**The minimum optical phonon frequency, electronic permittivity, minimum direct gap and static permittivity of some crystals of space group Pm that contain nitrogen**

Below are 13 crystals of space group Pm that contain nitrogen. Their minimum optical phonon frequency, electronic permittivity, minimum direct gap and static permittivity come from calculations with PBE in the unnamed plane-wave code.

| crystal | min. optical phonon at Γ (cm⁻¹) | electronic relative permittivity | minimum direct gap (eV) | static relative permittivity |
|---|---|---|---|---|
| ScGa2InN4 | 98.3 | 6.72 | 1.45 | 12.66 |
| Hf5GeN8 | 74.6 | 6.58 | 1.35 | 14.87 |
| YAlGa2N4 | 111.8 | 6.17 | 2.06 | 11.91 |
| ScAlGa2N4 | 141.2 | 5.90 | 2.61 | 11.32 |
| HfGe5N8 | 70.0 | 5.63 | 1.54 | 11.02 |
| Si4GePbN8 | 56.5 | 5.57 | 1.56 | 11.86 |
| Al3InN4 | 131.7 | 5.29 | 2.01 | 9.87 |
| SiGe5N8 | 108.5 | 5.05 | 2.23 | 9.89 |
| HfSi4GeN8 | 73.8 | 4.96 | 2.83 | 9.58 |
| Si4GeSnN8 | 97.1 | 4.77 | 2.73 | 9.75 |
| ZnAl6SiN8 | 166.2 | 4.74 | 3.78 | 9.22 |
| Si2GeN4 | 135.0 | 4.55 | 3.60 | 8.86 |
| Si5GeN8 | 152.5 | 4.42 | 4.05 | 8.51 |

Crystals with a higher static permittivity mostly have a smaller minimum direct gap. This is a trend, not a strict rule. YAlGa2N4 does not fit the trend when compared with HfGe5N8. It has the higher static permittivity of the two (11.91 and 11.02). However, its minimum direct gap is larger (2.06 eV and 1.54 eV). 7 crystals in the table contain silicon. Their mean minimum direct gap is 2.97 eV. The other crystals have a mean minimum direct gap of 1.84 eV. The minimum direct gap is largest for Si5GeN8, at 4.05 eV. It is smallest for Hf5GeN8, at 1.35 eV. Some of these crystals exist only on paper. The calculations do not show whether all of them can be made.